### Computed volume per atom and formation energy for a set of crystals that contain silicon

This table reports calculated volume per atom and formation energy for 20 crystals that contain silicon. All values come from PBE+D3(BJ) calculations performed in CP2K.

| crystal | structure | volume per atom (Å³) | formation energy (eV/atom) |
|---|---|---|---|
| SiGeO4 | C2 | 15.3 | -2.1017 |
| SnSiO4 | C222_1 | 15.5 | -2.0290 |
| SiPbN2 | R3m | 15.2 | -0.1751 |
| SnSiO3 | Cm | 13.2 | -1.8850 |
| Ca12Si3GeO4 | Pmm2 | 20.7 | -1.5494 |
| SiGeSn2O8 | Imm2 | 10.7 | -1.7529 |
| SiGeSn2O8 | Cmm2 | 10.6 | -1.7692 |
| Si2Ge3SnN8 | Pm | 12.3 | -0.2908 |
| ZnSiN2 | Pna2_1 | 10.4 | -0.9143 |
| SiC | R3m | 10.3 | -0.3305 |
| SiO2 | P6_222 | 13.7 | -2.6564 |
| CdCu2SiSe4 | I-4 | 22.5 | -0.3090 |
| Si2Ge3Sn3 | Pmm2 | 26.9 | 0.1238 |
| Si2GeSnO8 | P1 | 16.4 | -2.0056 |
| Si4GeC3 | P-43m | 12.6 | 0.1787 |
| SiO2 | rutile | 7.9 | -2.6550 |
| SiC | zinc blende | 10.3 | -0.3301 |
| Ca12SiGe3O4 | Pmm2 | 20.9 | -1.5995 |
| Li2CdSiSe4 | I-4 | 23.7 | -0.8122 |
| Si2Sn | Cm | 24.6 | 0.1538 |

No consistent tendency in the volume per atom can be read from the formation energy for this set of crystals. The mean volume per atom is 11.1 Å³ for the 3 entries that contain carbon and 16.5 Å³ for all other entries.